Here we report the mean nearest-neighbour distance, density of states near the Fermi level, formation energy and density for 12 crystals that contain lanthanum, all calculated with PBEsol using GPAW 26.7.0.

| crystal | structure | mean nearest-neighbour distance (Å) | DOS within 0.2 eV of the Fermi level (states/eV per atom) | formation energy (eV/atom) | density (g/cm³) |
|---|---|---|---|---|---|
| La2Be3Sb4 | P-6m2 | 2.56 | 0.292 | -0.260 | 5.1 |
| KLaSn2S6 | P4/mmm | 2.68 | 0.176 | -0.907 | 4.1 |
| LaAl2Ge2 | P-3m1 | 2.67 | 0.365 | -0.487 | 5.1 |
| La2AlNiO6 | P4/mmm | 2.04 | 0.099 | -2.793 | 7.0 |
| LaMg2Ge2 | P-3m1 | 2.80 | 0.537 | -0.485 | 4.5 |
| KLaSi4 | Pmmm | 2.66 | 0.329 | -0.241 | 3.3 |
| LaPt2Si | R-3m | 2.66 | 0.444 | -0.999 | 11.6 |
| LaY2 | P-6m2 | 3.52 | 1.820 | 0.031 | 5.4 |
| LaPb3 | Cu3Au type | 3.45 | 0.664 | -0.506 | 10.9 |
| LaSe | rock salt | 3.01 | 0.594 | -2.025 | 6.6 |
| La2TiCuS6 | Fm-3m | 2.49 | 0.291 | -1.346 | 4.9 |
| LaCu4Pd | R3m | 2.62 | 0.512 | -0.244 | 8.8 |

At 3.52 Å, the mean nearest-neighbour distance of LaY2 is the largest in the table. La2AlNiO6 sits at the other end with 2.04 Å. The data show a tendency for the mean nearest-neighbour distance to follow the density of states near the Fermi level, so crystals with a higher density of states near the Fermi level mostly show a larger mean nearest-neighbour distance. Compare LaCu4Pd with KLaSn2S6: LaCu4Pd has a higher density of states near the Fermi level (0.512 states/eV per atom against 0.176 states/eV per atom), and still its mean nearest-neighbour distance is smaller (2.62 Å against 2.68 Å).